### Crystals of space group P4/mmm: density and volume per atom

Using SIESTA with WC, we computed the density and volume per atom of 7 crystals of space group P4/mmm. The results are listed in the table. The mean atomic mass was not calculated in the runs. It was worked out from the chemical formula.

```
crystal    mean atomic mass (u)  density (g/cm³)  volume per atom (Å³)
Sr2TiNbO6                    41            5.478                 12.49
Sr2TiTaO6                    50            6.638                 12.51
BaSrO2                       64            5.599                 19.05
ZrSnPb2O6                    72            8.527                 14.03
In2AsBr3                     91            5.078                 29.66
AuPd                        152           15.812                 15.93
SrSnPb2                     155            8.590                 30.00
```

SrSnPb2 came out with the largest volume per atom, 30.00 Å³, and Sr2TiNbO6 with the smallest volume per atom, 12.49 Å³. Crystals with a larger volume per atom tended to have a higher mean atomic mass as well. This did not hold for BaSrO2 and ZrSnPb2O6. The volume per atom of BaSrO2 was larger, 19.05 Å³ against 14.03 Å³, yet its mean atomic mass was lower, 64 u against 72 u. Averaged over the 4 crystals that contain oxygen, the volume per atom was 14.52 Å³. For the other crystals it was 25.20 Å³. In2AsBr3 and SrSnPb2 had almost the same volume per atom (29.66 Å³ and 30.00 Å³), but their mean atomic mass differed clearly, at 91 u and 155 u.